**Point defects in crystals that contain magnesium compared by maximum gap near the Fermi level, maximum atomic spin moment and distance to the site's neighbours**

Here we look at 9 point defects in crystals that contain magnesium. For each one, the maximum gap near the Fermi level, maximum atomic spin moment and distance to the site's neighbours were computed with r2SCAN, using the unnamed plane-wave code, and the results are collected in the table.

| crystal | crystal structure | defect | max. gap near the Fermi level (eV) | max. spin moment of an atom (μB) | mean distance to neighbours (Å) |
|---|---|---|---|---|---|
| Mg2InSbN4 | Pmn2_1 | Au-doped, cell of 32 atoms | 0.40 | 0.28 | 2.3024 |
| MgTe | wurtzite | Co-doped, cell of 48 atoms | 1.80 | 2.46 | 2.6417 |
| MgCN2 | P6_3/mmc | 12.5% B | 3.85 | 0.18 | 1.3238 |
| MgO | rock salt | 12.5% Au | 0.69 | 0.49 | 2.2786 |
| MgGeN2 | Pna2_1 | In-doped, cell of 32 atoms | 2.81 | 0.20 | 2.1078 |
| MgZn7O8 | P3m1 | P-doped, cell of 48 atoms | 0.60 | 0.27 | 2.2618 |
| MgGeP2 | I-42d | Sn-doped, cell of 32 atoms | 0.57 | 0.23 | 2.6969 |
| KNaMg2F6 | P4/mmm | 8.33% O | 5.44 | 0.79 | 1.9942 |
| MgZnO2 | P3m1 | Cu-doped, cell of 48 atoms | 1.17 | 0.62 | 1.9850 |

As a rough rule, crystals with a larger maximum gap near the Fermi level tend to have a smaller distance to the site's neighbours. Co-doped MgTe and P-doped MgZn7O8 run against this tendency. Co-doped MgTe has the larger maximum gap near the Fermi level of the two (1.80 eV and 0.60 eV), while its distance to the site's neighbours is larger (2.6417 Å and 2.2618 Å). Averaged over the 3 crystals that contain oxygen, the maximum gap near the Fermi level is 0.82 eV, compared with 2.48 eV for the remaining crystals. Start by finding the ends of the range. KNaMg2F6 with 8.33% O has the largest maximum gap near the Fermi level in the table, 5.44 eV, and Au-doped Mg2InSbN4 has the smallest maximum gap near the Fermi level, 0.40 eV.